# Crystals that contain nitrogen compared by elastic constant C44, Poisson's ratio and shear modulus

Using PET-MAD-S 1.6 in UPET, we obtained the elastic constant C44, Poisson's ratio and shear modulus of 15 crystals that contain nitrogen. The table shows them.

```
crystal,structure,C44 (GPa),Poisson's ratio,shear modulus (GPa)
Ta2VN3,P-6m2,219,0.19,235.19
ZrHf2Ti2N5,R3m,180,0.25,139.47
VWN2,P-6m2,159,0.25,179.21
ScAl2InN4,R-3m,140,0.23,151.74
YN,rock salt,121,0.18,120.54
ZrHf2N4,spinel,120,0.31,100.05
HfGe5N8,I-4,111,0.33,69.65
YGa4N5,R-3m,101,0.29,109.80
ZrHf3N4,I4/mmm,89,0.26,129.15
YGa3N4,P-43m,87,0.32,64.90
Hf4TaN5,I4/mmm,62,0.30,109.82
Hf3N4,I-43d,57,0.37,39.20
MgSnN2,P3m1,56,0.28,64.20
ThNCl,P4/nmm,33,0.27,45.04
HfGaN2F,P-6m2,10,0.40,39.94
```

The elastic constant C44 is highest for Ta2VN3, at 219 GPa, and lowest for HfGaN2F, at 10 GPa. The elastic constant C44 largely follows the shear modulus. Crystals with a higher shear modulus mostly show a higher elastic constant C44. An exception is ZrHf3N4. Its shear modulus of 129.15 GPa is higher than the 100.05 GPa of ZrHf2N4. Its elastic constant C44 of 89 GPa is lower than the 120 GPa of ZrHf2N4.